### Change in volume per atom and distance to the site's neighbours of point defects in crystals that contain molybdenum

The table lists change in volume per atom and distance to the site's neighbours for 10 point defects in crystals that contain molybdenum, calculated at the PET-MAD-S 1.6+D3(BJ) level with UPET.

```
crystal    crystal structure                                                                defect  change in volume (%)  mean distance to neighbours (Å)
WMoTe2Se2               Imm2                                                               12.5% P                 -0.93                             2.42
MoS2                P6_3/mmc                                                                 25% P                 -0.71                             2.45
WMoSe2S2                  Pm                                             N-doped, cell of 24 atoms                 -0.60                             2.02
WMoS4                  P-6m2                                             V-doped, cell of 24 atoms                 -0.51                             2.37
W3MoTe8                 Pmm2                                            Bi-doped, cell of 24 atoms                 -0.46                             2.85
WMoTeS3                 P3m1                                             P-doped, cell of 24 atoms                 -0.36                             2.44
Mo4Se3S5                P3m1                                            As-doped, cell of 36 atoms                 -0.18                             2.54
Mo2TeSe3                P3m1    Br-doped, −3% biaxial strain in the (0001) plane, cell of 24 atoms                  0.29                             2.58
Mo2TeSe2S               P3m1  Bi-doped, +1.6% biaxial strain in the (0001) plane, cell of 24 atoms                  0.60                             2.87
MoSeS                  P-3m1                                                                25% Bi                  6.73                             2.94
```

The distance to the site's neighbours ranges from 2.02 Å for N-doped WMoSe2S2 to 2.94 Å for MoSeS with 25% Bi. Crystals with a larger distance to the site's neighbours mostly have a larger change in volume per atom as well. Compared with N-doped WMoSe2S2, WMoTe2Se2 with 12.5% P has a larger distance to the site's neighbours, 2.42 Å against 2.02 Å, but a smaller change in volume per atom, -0.93 % against -0.60 %. A mean distance to the site's neighbours of 2.42 Å holds for the 5 crystals that contain tungsten, compared with 2.68 Å for the others.